### Crystals that contain oxygen compared by density and mean nearest-neighbour distance

This entry covers 10 crystals that contain oxygen. Their density and mean nearest-neighbour distance were calculated with rigid-ion Morse, using LAMMPS. The column of mean atomic mass comes from the formula, not from the calculations.

| crystal | structure | density (g/cm³) | mean nearest-neighbour distance (Å) | mean atomic mass (u) |
|---|---|---|---|---|
| Li4SiGeO6 | Cm | 2.9 | 1.7420 | 18.7 |
| Mg2ZnO3 | P2_1/m | 4.8 | 2.0994 | 27.0 |
| ZnSiO3 | Imm2 | 5.2 | 1.8196 | 28.3 |
| ZrSi4Ge2SnO16 | Cm | 5.2 | 1.7825 | 30.1 |
| TiMnO3 | R-3 | 4.5 | 1.9504 | 30.2 |
| Ti2MnCoO6 | R3 | 4.8 | 1.9584 | 30.6 |
| Mg2TiSn3O10 | Cm | 5.0 | 1.9649 | 38.3 |
| Zr2GeO6 | P-3m1 | 6.2 | 2.0888 | 39.0 |
| Zr3GeO8 | P4/mmm | 6.2 | 2.1687 | 39.5 |
| Sr2ZrSnO6 | P4/mcc | 5.8 | 2.1777 | 48.1 |

Crystals with a higher mean atomic mass mostly have a higher density as well. The tendency has exceptions. Compare Ti2MnCoO6 with ZnSiO3. The mean atomic mass of Ti2MnCoO6 is higher, at 30.6 u versus 28.3 u. Its density, at 4.8 g/cm³ versus 5.2 g/cm³, is lower all the same. Ti2MnCoO6 has heavier atoms, yet it is less dense than ZnSiO3. Its atoms take up more room, 10.54 Å³ per atom against 9.09 Å³. Density is mean atomic mass over volume per atom, so this accounts for the difference.